Listed here are 10 films that contain zinc together with their minimum direct gap, electron affinity and ionisation energy, as calculated in GPAW at the HSE06@PBE level. Before these calculations, the structures had been relaxed using LDA.

| crystal | crystal structure | film | minimum direct gap (eV) | electron affinity (eV) | ionisation energy (eV) |
|---|---|---|---|---|---|
| MgZnF4(100) | Cmmm | 6.5 Å | 7.22 | 3.98 | 11.06 |
| ZnHgF4(100) | – | 10 Å, F at the surface | 3.75 | 5.80 | 9.24 |
| Zn2SeS(11-20) | P3m1 | 7.7 Å | 3.57 | 3.08 | 6.64 |
| Zn3SeS2(100) | Imm2 | 5.7 Å | 3.53 | 3.27 | 6.59 |
| MgZn2O3(11-20) | P3m1 | 9.6 Å | 3.46 | 3.63 | 7.07 |
| ZnCdSe2(11-20) | P3m1 | 4.1 Å | 3.37 | 3.20 | 6.57 |
| Zn2CdSe3(11-20) | P3m1 | 4.0 Å | 3.19 | 3.18 | 6.36 |
| Zn2TeSe(11-20) | P3m1 | 8.2 Å | 2.89 | 3.10 | 5.99 |
| ZnTe(110) | zinc blende | 10.6 Å | 2.75 | 3.09 | 5.56 |
| ZnSiN2(11-20) | R3m | 4.5 Å | 2.67 | 4.15 | 6.51 |

The ionisation energy and the minimum direct gap tend to go up and down together across the table. Zn2TeSe(11-20) does not follow this pattern: its minimum direct gap is larger than that of ZnSiN2(11-20) (2.89 eV against 2.67 eV), yet its ionisation energy is lower (5.99 eV against 6.51 eV). Averaged over the 5 crystals that contain selenium, the ionisation energy is 6.43 eV, compared with 7.89 eV for the others.